Calculated maximum atomic spin moment and gap between filled and empty levels of tin-doped crystals

This table contains 8 tin-doped crystals together with their maximum atomic spin moment and gap between filled and empty levels, each calculated with r2SCAN as implemented in the unnamed plane-wave code.

| crystal | crystal structure | defect | max. spin moment of an atom (μB) | gap between filled and empty levels (eV) |
|---|---|---|---|---|
| Ga2AgAsSe2 | I-4m2 | Sn-doped, cell of 30 atoms | 0.15 | 0.0 |
| SrAgBiSe3 | P2_1/m | Sn-doped, cell of 24 atoms | 0.18 | 0.0 |
| Al5In2As4P3 | R3m | Sn-doped, cell of 42 atoms | 0.16 | 0.0 |
| Na3VO4 | I-42m | Sn-doped, +2.4% biaxial strain in the (001) plane, cell of 32 atoms | 0.19 | 0.0 |
| Sc2Se3 | R-3 | Sn-doped, cell of 40 atoms | 0.18 | 0.1 |
| Zn3Al2Se6 | R3 | Sn-doped, cell of 44 atoms | 0.18 | 0.3 |
| NbGaO4 | C2/m | Sn-doped, cell of 36 atoms | 0.22 | 0.4 |
| AuPO4 | C2/c | Sn-doped, cell of 36 atoms | 0.51 | 0.9 |

Averaged over the 3 crystals that contain oxygen, the gap between filled and empty levels is 0.4 eV, while the other crystals give a mean of 0.1 eV. Crystals with a larger gap between filled and empty levels tend to have a larger maximum atomic spin moment, although not without exception. An exception is Sn-doped Sc2Se3: its gap between filled and empty levels is larger than that of Sn-doped Na3VO4 (0.1 eV against 0.0 eV), yet its maximum atomic spin moment is smaller (0.18 μB against 0.19 μB).